Selenium-doped crystals, gap between filled and empty levels and maximum atomic spin moment

Below are 12 selenium-doped crystals with their gap between filled and empty levels and maximum atomic spin moment. All values were calculated in GPAW at the HSE06@PBE level. Geometries: taken from a prior relaxation with PBE.

```
crystal	crystal structure	defect	gap between filled and empty levels (eV)	max. spin moment of an atom (μB)
KIO4	I4_1/a	Se-doped, cell of 24 atoms	1.001	0.15
LiBr	I4/mmm	Se-doped, +2% biaxial strain in the (001) plane, cell of 32 atoms	1.274	0.31
Na2HCl	C2/m	Se-doped, +0.5% biaxial strain in the (10-10) plane, cell of 36 atoms	1.288	0.33
NaBiCl2F2	P4mm	Se-doped, cell of 24 atoms	1.403	0.32
KAuF4	I4/mcm	Se-doped, cell of 24 atoms	1.551	0.36
BaSrCl2F2	Imma	Se-doped, cell of 24 atoms	1.556	0.35
Cs2LiCl3	Cmcm	Se-doped, cell of 24 atoms	1.582	0.36
Mg2ZnCl6	–	Se-doped, sheet, cell of 27 atoms	1.656	0.33
BaMgCl2F2	Cm	Se-doped, cell of 24 atoms	1.704	0.31
LiCl	wurtzite	Se-doped, cell of 36 atoms	1.767	0.35
Si2N2O	Cmc2_1	Se-doped, cell of 30 atoms	1.882	0.24
CsRbCl2O6	R3m	Se-doped, cell of 30 atoms	2.035	0.14
```

Averaged over the 3 crystals that contain oxygen, the maximum atomic spin moment is 0.18 μB. The remaining crystals average 0.34 μB. Sorting by gap between filled and empty levels does not put the maximum atomic spin moment in any recognisable order.